Formation energy and bulk modulus across crystals that contain ruthenium

Using SevenNet 0.13.0 with SevenNet-l3i5, we computed the formation energy and bulk modulus of 18 crystals that contain ruthenium. The table summarizes the results.

| crystal | structure | formation energy (eV/atom) | bulk modulus (GPa) |
|---|---|---|---|
| CoCuRu2 | Pmmm | 0.29 | 236 |
| Ni4Ru5 | I4/mmm | 0.12 | 277 |
| Ni5CuRu | P-6m2 | 0.07 | 188 |
| Fe2NiRu | P2/m | 0.07 | 242 |
| Co2RuMo | P4/mmm | 0.04 | 268 |
| RuRe5 | P-62m | -0.05 | 362 |
| TiRuCN | P4/mmm | -0.18 | 280 |
| Zn2Co2Ru2SiGe | P-4m2 | -0.22 | 194 |
| RuWSi3Ge | P4mm | -0.27 | 235 |
| Al4Co2NiCuRu4 | C2/m | -0.35 | 200 |
| Al4CuRu | I422 | -0.41 | 106 |
| NiRuSiGe | P2_1 | -0.45 | 174 |
| Ru5Si4Ge | R-3m | -0.55 | 264 |
| CoRuSi2 | P2_1 | -0.59 | 193 |
| Al3CoNiRu | P-3m1 | -0.69 | 181 |
| Na4IrRuO6 | C2 | -1.26 | 93 |
| Sr2RuSnO6 | P4/mmm | -1.93 | 153 |
| SrCa3Sc2Ru2O12 | R3 | -2.45 | 142 |

On the whole, entries whose bulk modulus is higher also show a higher formation energy. Ru5Si4Ge runs against this trend: its bulk modulus is higher than that of Ni5CuRu (264 GPa against 188 GPa), yet its formation energy, at -0.55 eV/atom, is lower than the 0.07 eV/atom of Ni5CuRu.